Density of states near the Fermi level, degree of spin polarisation near the Fermi level and net spin moment per atom across crystals that contain iron

The table below collects the density of states near the Fermi level, degree of spin polarisation near the Fermi level and net spin moment per atom for 13 crystals that contain iron, computed with LAK in VASP 6.6.1. One column doesn't come from the calculations at all. The mean atomic mass follows directly from each formula.

| crystal | structure | DOS within 0.2 eV of the Fermi level (states/eV per atom) | degree of spin polarisation (%) | mean atomic mass (u) | net moment per atom (μB) |
|---|---|---|---|---|---|
| FeO | rock salt | 0.6 | 100 | 36 | 2.00 |
| Sr2ZrFeO6 | Fm-3m | 0.4 | 100 | 42 | 0.20 |
| Sr2FeSnO6 | Fm-3m | 0.1 | 99 | 45 | 0.40 |
| Sr2HfFeO6 | Fm-3m | 0.4 | 100 | 51 | 0.20 |
| Fe2Ni | antifluorite | 0.6 | 60 | 57 | 2.29 |
| FeNi | CsCl type | 1.4 | 80 | 57 | 1.93 |
| FeCo3 | Cu3Au type | 0.5 | 62 | 58 | 2.10 |
| BiFeO3 | cubic perovskite | 0.2 | 5 | 63 | 0.99 |
| Fe2NiSn | F-43m | 0.4 | 23 | 72 | 1.50 |
| Fe3Co2Pt | P4/mmm | 0.5 | 48 | 80 | 2.22 |
| FePd3 | Cu3Au type | 0.5 | 53 | 94 | 1.08 |
| Fe3Pd2Pt | P4/mmm | 0.6 | 63 | 96 | 1.78 |
| Fe2IrSn | F-43m | 0.6 | 45 | 106 | 1.54 |

Similar degree of spin polarisation near the Fermi level doesn't mean similar mean atomic mass, as FeCo3 (62 %) and Fe3Pd2Pt (63 %) show with a mean atomic mass of 58 u and 96 u respectively. Most of the time, the crystal with the higher degree of spin polarisation near the Fermi level is the one with the lower mean atomic mass. Not every pair fits. With 63 %, Fe3Pd2Pt has a higher degree of spin polarisation near the Fermi level than BiFeO3 (5 %), and still its mean atomic mass of 96 u is higher than that of BiFeO3, 63 u.

Whether all of these crystals can be made is not something these calculations show, and some are known only on paper.